The table gives Young's modulus and Debye temperature of 10 crystals that contain antimony. These are calculated values, obtained with PBE in VASP.

| crystal | structure | Young's modulus (GPa) | elastic Debye temperature (K) |
|---|---|---|---|
| Zr4Co4BiSb3 | P-43m | 187.1 | 365.61 |
| Y2NiPtSb2 | P-4m2 | 127.3 | 288.93 |
| Ga3InSb2As2 | Amm2 | 71.9 | 253.51 |
| RuSb4 | P2_1/c | 71.7 | 212.28 |
| In6SbAs2P3 | P31m | 65.2 | 242.78 |
| In6Sb2AsP3 | P31m | 61.4 | 231.90 |
| GaIn2Sb2N | P3m1 | 52.0 | 206.46 |
| Mg6SbAs3 | Cm | 39.3 | 238.67 |
| Na2AgSb | Cmcm | 35.9 | 202.21 |
| Na3Sb | P6_3/mmc | 30.1 | 227.31 |

The Debye temperature ranges from 202.21 K for Na2AgSb to 365.61 K for Zr4Co4BiSb3. In most cases, a higher Debye temperature goes with a higher Young's modulus. The trend fails for Mg6SbAs3 and RuSb4. Of the two, Mg6SbAs3 has the higher Debye temperature, at 238.67 K against 212.28 K. Yet its Young's modulus of 39.3 GPa is lower than the 71.7 GPa of RuSb4. The same kind of exception occurs for Na3Sb and GaIn2Sb2N. Na3Sb has the higher Debye temperature, 227.31 K compared with 206.46 K. Its Young's modulus, however, is lower, 30.1 GPa compared with 52.0 GPa.

Some of these crystals exist only on paper. Calculations like these do not show which ones can be made.